Calculated density of states near the Fermi level and work function for films with (10-10) faces

This covers 19 films with (10-10) faces. The density of states near the Fermi level and work function in the table were all obtained from LDA calculations in CP2K 2026.2. Before these calculations, the structures had been relaxed with PBE, which is another method.

| crystal | crystal structure | film | DOS within 0.2 eV of the Fermi level (states/eV per atom) | work function (eV) |
|---|---|---|---|---|
| CrGeTe2(10-10) | P-3m1 | 14.4 Å | 0.332 | 4.5 |
| ZrN(10-10) | NiAs type | 8.3 Å | 0.391 | 3.6 |
| Ti3CN2(10-10) | P-3m1 | 10.5 Å | 0.409 | 4.1 |
| Zr2CN(10-10) | R-3m | 3.8 Å | 0.415 | 3.0 |
| Al3Ni2(10-10) | P-3m1 | 10.5 Å | 0.431 | 4.6 |
| CrSb(10-10) | NiAs type | 10.4 Å | 0.465 | 5.0 |
| TiAlC2(10-10) | R-3m | 4.4 Å | 0.485 | 4.0 |
| VMoN2(10-10) | P6_3/mmc | 4.8 Å | 0.574 | 5.1 |
| Zr2CO(10-10) | R-3m | 5.7 Å | 0.602 | 4.1 |
| V3CN2(10-10) | P-3m1 | 5.1 Å | 0.625 | 4.7 |
| TiO(10-10) | P-62m | 11.6 Å | 0.633 | 3.6 |
| FeGe(10-10) | P6/mmm | 5.7 Å | 0.698 | 4.3 |
| LaZnNi(10-10) | P-62m | 12.6 Å | 0.797 | 3.0 |
| V2AlC(10-10) | P6_3/mmc | 10.1 Å | 0.821 | 4.0 |
| TiAl3Ni2(10-10) | P-3m1 | 7.2 Å | 0.876 | 4.3 |
| TiCoSi(10-10) | P-62m | 20.9 Å | 0.886 | 4.0 |
| Sc2Pb(10-10) | P6_3/mmc | 8.9 Å | 1.601 | 3.8 |
| Ti2O(10-10) | CdI2 type | 5.2 Å | 1.659 | 3.4 |
| Ni(10-10) | hcp | 4.3 Å | 2.119 | 5.2 |

Taking the 3 crystals that contain zirconium as one group, their mean work function is 3.6 eV, while the other crystals average 4.2 eV. The work function and the density of states near the Fermi level don't appear to be related in any obvious way here.